The table lists band gap and mean nearest-neighbour distance for 11 sheets that contain selenium, calculated with LDA in SIESTA.

```
crystal	form	band gap (eV)	mean nearest-neighbour distance (Å)
Ge2Bi2Se5	2 layers	0.342	2.824
WMoTe3Se	single layer	0.000	2.680
As2Se3	3 layers	0.307	2.673
Hf3SnSe8	2 layers	0.000	2.653
Sn2SeS3	2 layers	0.885	2.602
GeSn2Se3S3	2 layers	0.437	2.559
WMoSe4	3 layers	1.027	2.529
Al3GaIn2Te2Se4	single layer	1.949	2.521
Mo2TeSeS2	single layer	1.349	2.471
Ga2In6Se3S5	single layer	1.945	2.467
PtSeS	2 layers	0.372	2.417
```

WMoSe4 and Al3GaIn2Te2Se4 are nearly matched in mean nearest-neighbour distance, at 2.529 Å and 2.521 Å. Their band gap values, 1.027 eV and 1.949 eV, are not. The data show a tendency for band gap to decrease as mean nearest-neighbour distance increases: entries with a larger mean nearest-neighbour distance mostly have a smaller band gap. Compared with PtSeS, WMoSe4 has a larger mean nearest-neighbour distance (2.529 Å against 2.417 Å) but a larger band gap (1.027 eV against 0.372 eV), contrary to the tendency.